This page lists the defect formation energy and maximum gap near the Fermi level of 9 selenium vacancies. I calculated all values with r2SCAN in VASP.

```
crystal     crystal structure                                                defect  defect formation energy (eV)  max. gap near the Fermi level (eV)
ZnSe                      R3m            Se vacancy (site 4 of 4), cell of 31 atoms                           3.9                               1.914
LuTlSe2                  R-3m                          Se vacancy, cell of 27 atoms                           4.1                               0.866
KFeSe2                   C2/c                          Se vacancy, cell of 31 atoms                           2.0                               0.990
MgIn4CdSe8              F-43m  Se vacancy (next to 1 Cd and 3 In), cell of 27 atoms                           3.1                               0.484
RuSe2                    Pa-3                          Se vacancy, cell of 23 atoms                           3.7                               0.370
Sn2SeS3                     –                   Se vacancy, sheet, cell of 35 atoms                           1.7                               0.919
Th2SeN2                I4/mmm                          Se vacancy, cell of 24 atoms                           4.8                               1.448
SnPb3Se4               Pmn2_1            Se vacancy (site 3 of 3), cell of 31 atoms                           2.4                               0.435
Pb7TeSe5S                 R3m            Se vacancy (site 2 of 5), cell of 41 atoms                           2.6                               0.674
```

Maximum gap near the Fermi level ranges from 0.370 eV for the Se vacancy in RuSe2 up to 1.914 eV for the Se vacancy in ZnSe. In this set, defect formation energy and maximum gap near the Fermi level do not seem to be related in any clear way. The defects are neutral, and their energies are for atoms exchanged with the pure elements.